# Point defects in crystals that contain mercury: change in volume per atom and distance to the site's neighbours

r2SCAN+D3(BJ)-ATM calculations in the unnamed plane-wave code gave the change in volume per atom and distance to the site's neighbours listed here for 13 point defects in crystals that contain mercury.

| crystal | crystal structure | defect | change in volume (%) | mean distance to neighbours (Å) |
|---|---|---|---|---|
| SrHg | CsCl type | In-doped, cell of 32 atoms | 0.554 | 3.4500 |
| HgTe | zinc blende | I-doped, cell of 32 atoms | 2.083 | 3.1683 |
| Mg2ZnCd2HgTe6 | C2 | Bi-doped, cell of 36 atoms | 2.096 | 3.0389 |
| Zn2CdHgTe2Se2 | Pm | 25% Sb | 1.974 | 2.9265 |
| Mg2Zn2Hg3Te7 | Cm | Ga-doped, cell of 28 atoms | 1.320 | 2.7401 |
| Cd2Hg3Te3Se2 | Cm | Sb-doped, cell of 30 atoms | 0.853 | 2.7323 |
| CuAgHgSiSe4 | I-4 | Ga-doped, cell of 32 atoms | -0.525 | 2.6062 |
| ZnCdHgS3 | Cm | As-doped, cell of 36 atoms | 0.514 | 2.5520 |
| Ag2HgSiTe2Se2 | C2 | Cu-doped, cell of 32 atoms | -1.805 | 2.5466 |
| HgSe | R3m | As-doped, −1.2% biaxial strain in the (111) plane, cell of 32 atoms | -0.279 | 2.5378 |
| HgS | zinc blende | As-doped, cell of 54 atoms | 0.487 | 2.4921 |
| Ag2HgSiS4 | I-42m | Ga-doped, cell of 32 atoms | -0.659 | 2.4718 |
| HgO | Pnma | Au-doped, cell of 32 atoms | -1.239 | 2.0360 |

In-doped SrHg has the largest distance to the site's neighbours in the table, 3.4500 Å, and Au-doped HgO the smallest distance to the site's neighbours, 2.0360 Å. A larger distance to the site's neighbours tends to go with a larger change in volume per atom. One exception is In-doped SrHg compared with Zn2CdHgTe2Se2 with 25% Sb: a larger distance to the site's neighbours (3.4500 Å against 2.9265 Å), but a smaller change in volume per atom (0.554 % against 1.974 %). Ga-doped CuAgHgSiSe4 and As-doped HgS are another exception: Ga-doped CuAgHgSiSe4 has the larger distance to the site's neighbours (2.6062 Å against 2.4921 Å), but its change in volume per atom is smaller (-0.525 % against 0.487 %).